The electron affinity, ionisation energy, band gap and surface energy relative to the bulk and H2 below are computed values. We got them with PBEsol in SIESTA, for 10 films that contain silicon.

| crystal | crystal structure | film | electron affinity (eV) | ionisation energy (eV) | band gap (eV) | surface energy against bulk and H2 (J/m²) |
|---|---|---|---|---|---|---|
| Si3Ge(11-20) | R3m | 3.9 Å, H-capped | 2.9 | 5.0 | 2.095 | 0.12 |
| Si2Ge3Sn(11-20) | P3m1 | 4.1 Å, H-capped | 2.8 | 4.9 | 2.072 | 0.17 |
| SiSn(11-20) | wurtzite | 6.3 Å, H-capped | 3.0 | 5.0 | 1.987 | 0.23 |
| Si4Ge(001) | C2/m | 8.3 Å, H-capped | 3.5 | 5.0 | 1.413 | 0.28 |
| Si3Ge2Sn(11-20) | P3m1 | 6.0 Å, H-capped | 3.3 | 4.7 | 1.410 | 0.09 |
| SiGe2Sn(11-20) | R3m | 8.2 Å, H-capped | 3.4 | 4.5 | 1.100 | 0.15 |
| SiGeSn2(11-20) | P3m1 | 8.6 Å, H-capped | 3.5 | 4.5 | 0.977 | 0.06 |
| SiGe3(11-20) | P3m1 | 11.9 Å, H-capped | 3.4 | 4.3 | 0.975 | 0.20 |
| Si3GeSn2(100) | Imm2 | 8.2 Å, H-capped | 3.5 | 4.4 | 0.917 | 0.17 |
| Si3Sn(100) | Pmma | 7.9 Å, H-capped | 3.7 | 4.6 | 0.897 | 0.07 |

Which crystal has the largest electron affinity? That's Si3Sn(100), at 3.7 eV. The smallest belongs to Si2Ge3Sn(11-20), at 2.8 eV. The electron affinity and the band gap mostly pull in opposite directions. The crystals with the larger electron affinity tend to have the smaller band gap. But look at Si4Ge(001) and SiGe3(11-20). Si4Ge(001) has the larger electron affinity, 3.5 eV against 3.4 eV. Yet its band gap is larger: 1.413 eV against 0.975 eV.